**Crystals of space group P4/mmm: calculated density, volume per atom, density of states near the Fermi level and formation energy**

For 11 crystals of space group P4/mmm, the density, volume per atom, density of states near the Fermi level and formation energy were calculated in ABINIT at the PBEsol level and are listed below.

```
crystal   density (g/cm³)  volume per atom (Å³)  DOS within 0.2 eV of the Fermi level (states/eV per atom)  formation energy (eV/atom)
KSrHf2O6            6.936                13.877                                                        0.6                      −3.009
Hf3TiN4            12.124                10.946                                                        0.3                      −1.933
ZrTaCN             10.886                11.372                                                        0.3                      −1.256
TaMoCN             12.079                10.411                                                        0.6                      −0.506
AlNi5As             7.981                11.752                                                        0.2                      −0.394
TiAgIr2            15.295                14.661                                                        0.8                      −0.298
Al5RhWMo            7.299                14.720                                                        0.7                      −0.164
Ta5Mo3             14.886                16.629                                                        0.9                      −0.163
Nb5Mo3              9.407                16.602                                                        0.8                      −0.110
V5Mo3               8.197                13.739                                                        1.0                      −0.106
FePd               10.226                13.175                                                        0.6                      −0.024
```

As a general tendency, a larger volume per atom goes with a higher density of states near the Fermi level in this table. One exception: AlNi5As has the larger volume per atom (11.752 Å³ against 10.411 Å³ for TaMoCN), yet its density of states near the Fermi level (0.2 states/eV per atom) is lower than that of TaMoCN (0.6 states/eV per atom). Another departure from the trend involves Al5RhWMo and V5Mo3. Although the volume per atom of Al5RhWMo is larger (14.720 Å³ versus 13.739 Å³), its density of states near the Fermi level of 0.7 states/eV per atom is lower than the value of 1.0 states/eV per atom for V5Mo3. Each step in V5Mo3 1.0 states/eV per atom, Nb5Mo3 0.8 states/eV per atom, Ta5Mo3 0.9 states/eV per atom swaps one element for a heavier member of the same group, and density of states near the Fermi level follows no single direction.